We consider here 17 films that contain nickel, whose surface energy and density of states near the Fermi level were computed with PBEsol in Quantum ESPRESSO and are listed in the table that follows.

<table>
<tr><th>crystal</th><th>crystal structure</th><th>film</th><th>surface energy (J/m²)</th><th>DOS within 0.2 eV of the Fermi level (states/eV per atom)</th></tr>
<tr><td>Ni3Sn2Bi2(001)</td><td>C2/m</td><td>15.6 Å</td><td>0.7</td><td>0.52</td></tr>
<tr><td>Ni3Sn2Sb2(001)</td><td>C2/m</td><td>10.2 Å</td><td>0.9</td><td>0.48</td></tr>
<tr><td>NiPdSiGe(110)</td><td>Pmm2</td><td>7.0 Å</td><td>1.0</td><td>0.37</td></tr>
<tr><td>InNi2Sb(100)</td><td>Pmn2_1</td><td>3.8 Å</td><td>1.1</td><td>0.75</td></tr>
<tr><td>NiSiGe(110)</td><td>half-Heusler</td><td>3.9 Å</td><td>1.2</td><td>0.40</td></tr>
<tr><td>Al3Ni(11-20)</td><td>R-3m</td><td>5.7 Å</td><td>1.4</td><td>0.53</td></tr>
<tr><td>LaNi2SiGe(110)</td><td>I4mm</td><td>4.1 Å</td><td>1.5</td><td>0.76</td></tr>
<tr><td>Al4Ni3Pt(110)</td><td>P4/mmm</td><td>10.2 Å</td><td>1.6</td><td>0.46</td></tr>
<tr><td>NiPt5Si3(010)</td><td>Amm2</td><td>5.6 Å</td><td>1.9</td><td>0.47</td></tr>
<tr><td>YNi2Si2(100)</td><td>I4/mmm</td><td>3.9 Å</td><td>2.0</td><td>0.77</td></tr>
<tr><td>NiCu3Ru(110)</td><td>I4mm</td><td>5.3 Å</td><td>2.3</td><td>1.19</td></tr>
<tr><td>NiPtRu2(110)</td><td>Pmmm</td><td>8.7 Å</td><td>2.3</td><td>1.56</td></tr>
<tr><td>Ni2Mo(110)</td><td>Immm</td><td>8.4 Å</td><td>2.6</td><td>0.77</td></tr>
<tr><td>CoNiSi(100)</td><td>Pnma</td><td>7.4 Å</td><td>2.6</td><td>0.95</td></tr>
<tr><td>NiMo(101)</td><td>P4/mmm</td><td>12.8 Å</td><td>2.6</td><td>1.01</td></tr>
<tr><td>FeCoNi2B2(110)</td><td>Fmm2</td><td>3.6 Å</td><td>2.8</td><td>0.81</td></tr>
<tr><td>NiMo2(101)</td><td>I4/mcm</td><td>9.2 Å</td><td>3.1</td><td>1.22</td></tr>
</table>

The density of states near the Fermi level and the surface energy broadly rise together: where the one is higher, the other is usually higher as well. Compare NiPtRu2(110) with FeCoNi2B2(110). With 1.56 states/eV per atom against 0.81 states/eV per atom, NiPtRu2(110) has a higher density of states near the Fermi level, yet its surface energy of 2.3 J/m² is lower than the 2.8 J/m² of FeCoNi2B2(110). Consider LaNi2SiGe(110) and Ni2Mo(110). Their densities of states near the Fermi level are nearly equal, 0.76 states/eV per atom against 0.77 states/eV per atom, whereas their surface energies, 1.5 J/m² against 2.6 J/m², are not. For the other crystals the mean surface energy is 1.7 J/m², while for the 3 that contain molybdenum it is 2.8 J/m².